**Table of change in volume per atom and density of states near the Fermi level for point defects in crystals that contain nitrogen**

Each of the 10 point defects in crystals that contain nitrogen in the table was calculated with PBE in the unnamed code, and the columns give the change in volume per atom and density of states near the Fermi level that came out.

| crystal | crystal structure | defect | change in volume (%) | DOS within 0.4 eV of the Fermi level (states/eV per atom) |
|---|---|---|---|---|
| TaMoN2 | P-3m1 | V-doped, cell of 32 atoms | −0.69 | 0.4 |
| Zr4HfC2N3 | Cm | O-doped, cell of 30 atoms | −0.30 | 0.3 |
| Ta2CN | P3m1 | 25% O, −3% biaxial strain in the (0001) plane | 0.90 | 0.5 |
| ZrHfCN | R3m | Na-doped, cell of 28 atoms | 0.56 | 0.2 |
| Ta2NbN3 | P-6 | 8.33% Bi | 1.81 | 0.1 |
| Zr2CN | P4/mmm | 4.17% Hf | −0.15 | 0.3 |
| TaNbN2 | Imm2 | O-doped, cell of 32 atoms | 0.13 | 0.1 |
| Ta2Nb3N5 | P-6m2 | Mo-doped, cell of 40 atoms | −0.39 | 0.1 |
| Cd2Co3Cu3N2 | P-4m2 | 16.7% Mn | −0.18 | 0.6 |
| WN | WC type | 5.56% Sb | 3.83 | 0.4 |

Knowing the change in volume per atom of a crystal in this table tells you little about its density of states near the Fermi level. Averaged over the 3 crystals that contain niobium, the density of states near the Fermi level is 0.1 states/eV per atom. For the remaining crystals the average is 0.4 states/eV per atom.